**Comparing crystals that contain yttrium by effective electron mass and elastic constant C13**

Here are 10 crystals that contain yttrium, each with its effective electron mass and elastic constant C13 as calculated using PBEsol in the unnamed plane-wave code.

\begin{tabular}{lrr}
\hline
crystal & electron mass (mₑ) & C13 (GPa) \\
\hline
YSc2GaN4 (I4/mmm) & 0.278 & 135 \\
Y2ScAlO6 (R3) & 1.995 & 111 \\
YGaIn2O6 (P-6m2) & 0.215 & 102 \\
YSc2In2N5 (R3m) & 0.546 & 99 \\
YGaInN3 (P3m1) & 0.148 & 97 \\
YGa2InN4 (P3m1) & 0.129 & 95 \\
Y2InN3 (P-3m1) & 0.411 & 93 \\
YAlN2 (P-6m2) & 0.136 & 85 \\
YAgS2 (P-42\_1m) & 0.461 & 51 \\
YInF6 (P4/mmm) & 0.569 & 17 \\
\hline
\end{tabular}

Plotting the elastic constant C13 against the effective electron mass for these crystals would give a scatter with no clear trend. If the table is split in two, the 3 crystals that contain scandium average 0.940 mₑ in effective electron mass, while the remaining ones average 0.296 mₑ. No crystal in the table has an effective electron mass above that of Y2ScAlO6, which comes to 1.995 mₑ, and none falls below that of YGa2InN4, at 0.129 mₑ.